Calculated Young's modulus, density, elastic constant C44 and volume per atom are given for 13 crystals of four elements. The calculations used MACE-MPA-0+D3(BJ) and were run in MACE.

\begin{tabular}{lrrrrr}
\hline
crystal & structure & Young's modulus (GPa) & density (g/cm³) & C44 (GPa) & volume per atom (Å³) \\
\hline
YSc3B4O12 & R32 & 111 & 3.501 & 37.36 & 10.886 \\
MnZnPCl & R3m & 41 & 3.527 & 8.41 & 21.978 \\
Al8Te3Se3S2 & P3m1 & 37 & 3.586 & 10.15 & 26.040 \\
SbAsI3Cl3 & P3 & 11 & 3.940 & 3.74 & 36.022 \\
CsSnBr2Cl & P4/mmm & 27 & 3.976 & 7.28 & 37.323 \\
MgZnCd2Te4 & P3m1 & 34 & 5.183 & 10.02 & 33.039 \\
ZrHfSeS3 & P3m1 & 60 & 5.493 & 7.97 & 22.413 \\
K2Hg2SbP & P-6m2 & 40 & 5.816 & 13.85 & 30.079 \\
Y2Sc2InN5 & I4mm & 311 & 5.819 & 129.88 & 12.916 \\
Li2TaSbO6 & R3 & 101 & 6.127 & 20.75 & 11.183 \\
ZrHfGe2O8 & I-4m2 & 210 & 6.331 & 79.24 & 11.868 \\
Ba2TiSnO6 & Fm-3m & 247 & 6.611 & 105.20 & 13.495 \\
Sr2HfPbO6 & Fm-3m & 197 & 7.463 & 63.78 & 14.616 \\
\hline
\end{tabular}

The elastic constant C44 ranges from 3.74 GPa for SbAsI3Cl3 to 129.88 GPa for Y2Sc2InN5. Crystals with a higher elastic constant C44 tend to have a higher Young's modulus as well, though not in every case. A counterexample is Al8Te3Se3S2 against ZrHfSeS3: its elastic constant C44 is higher (10.15 GPa against 7.97 GPa), but its Young's modulus of 37 GPa is lower than the 60 GPa of ZrHfSeS3. The mean elastic constant C44 is 6.48 GPa over the 3 crystals that contain chlorine and 47.82 GPa over all other entries.